### Overview of minimum direct gaps in crystals of space group P4/mmm

The following 12 crystals of space group P4/mmm were calculated with r2SCAN in VASP. The table gives their minimum direct gaps. Before the present calculations, each structure was relaxed with PBE. Mean atomic masses are taken from the chemical formulas, not from the calculations.

| crystal | minimum direct gap (eV) | mean atomic mass (u) |
|---|---|---|
| Ca6AsPCl6 | 2.193 | 40 |
| Pb2TeS | 0.379 | 144 |
| MgCdO2 | 2.544 | 42 |
| Sr2TaInO6 | 2.750 | 57 |
| Cs2BrCl | 5.182 | 95 |
| TaNbAg2O6 | 2.161 | 59 |
| ScInN2 | 1.155 | 47 |
| CsHf2InO6 | 0.868 | 70 |
| K2IBr | 4.049 | 71 |
| SrTi2PbO6 | 2.346 | 49 |
| Mg2ZrHfO6 | 1.424 | 41 |
| Cs2SnPbBr6 | 1.335 | 107 |

- The largest and smallest values of minimum direct gap are found for Cs2BrCl (5.182 eV) and Pb2TeS (0.379 eV) respectively.
- The data give no clear connection between minimum direct gap and mean atomic mass.
- Crystals that contain bromine, 3 in total, average 3.522 eV in minimum direct gap, compared with 1.758 eV for the remaining ones.